**Gap between filled and empty levels and maximum atomic spin moment for a set of boron-doped crystals that contain oxygen**

The table lists the gap between filled and empty levels and maximum atomic spin moment of 14 boron-doped crystals that contain oxygen. All values were calculated with r2SCAN in VASP.

```
crystal    crystal structure                     defect  gap between filled and empty levels (eV)  max. spin moment of an atom (μB)
MgZnSiO4                Imma  B-doped, cell of 56 atoms                                      0.00                               0.1
CO2                   P3_121  B-doped, cell of 54 atoms                                      0.00                               0.1
AlAgSiO4                 I-4  B-doped, cell of 35 atoms                                      0.00                               0.1
BaO2                  I4/mmm  B-doped, cell of 24 atoms                                      0.02                               0.2
ZnSiO3                   R-3  B-doped, cell of 40 atoms                                      0.00                               0.2
CaZnC2O6                 R-3  B-doped, cell of 40 atoms                                      0.17                               0.2
CaMgC2O6                 R-3  B-doped, cell of 40 atoms                                      0.39                               0.3
SiO2                  P3_221  B-doped, cell of 27 atoms                                      0.11                               0.3
Na2MgC2O6                R-3  B-doped, cell of 44 atoms                                      0.39                               0.3
Si3GeO8                   C2  B-doped, cell of 48 atoms                                      0.32                               0.3
Li2SiO3               Cmc2_1  B-doped, cell of 36 atoms                                      1.06                               0.4
CaGe2O5                  P-1  B-doped, cell of 32 atoms                                      0.98                               0.5
GeO2                    Pbcn  B-doped, cell of 24 atoms                                      0.60                               0.5
Si2GeSnO8                 P1  B-doped, cell of 24 atoms                                      0.66                               0.5
```

The gap between filled and empty levels mostly follows the maximum atomic spin moment. A larger maximum atomic spin moment usually comes with a larger gap between filled and empty levels. Compare B-doped GeO2 with B-doped Li2SiO3. With 0.5 μB against 0.4 μB, B-doped GeO2 has the larger maximum atomic spin moment. Its gap between filled and empty levels, however, is smaller, at 0.60 eV against 1.06 eV. Of the crystals listed, 4 contain germanium. Their mean gap between filled and empty levels is 0.64 eV, while the remaining crystals average 0.21 eV.